Each of the 13 crystals of space group Cmcm in this table has its Poisson's ratio, bulk modulus and maximum zone-centre phonon frequency without LO shift given, calculated with PET-OMAD-S in UPET.

```
crystal  Poisson's ratio  bulk modulus (GPa)  max. phonon at Γ, no LO shift (cm⁻¹)
VAlO4             0.1884               110.4                                 970.5
Mg3VN3            0.2512               114.8                                 840.8
SrPb              0.2549                27.1                                 114.4
VGaO4             0.2561                98.9                                 941.8
CaSn              0.2571                38.5                                 181.0
Zr2HfN3           0.2625               252.6                                 529.3
TiNb2N3           0.2666               281.2                                 695.6
VInO4             0.2824                81.5                                 922.1
NbSi              0.2916               169.7                                 426.1
K2AuP             0.2956                21.7                                 315.9
Ag2SiO3           0.3278                71.2                                1063.6
NbGe2             0.3327               134.0                                 251.2
Al2Cu             0.3463                97.5                                 345.2
```

The Poisson's ratio ranges from 0.1884 for VAlO4 up to 0.3463 for Al2Cu. In this table the maximum zone-centre phonon frequency without LO shift and the Poisson's ratio show no clear relation. Down one group of the periodic table: VAlO4 0.1884, VGaO4 0.2561, VInO4 0.2824. The Poisson's ratio goes up at each step.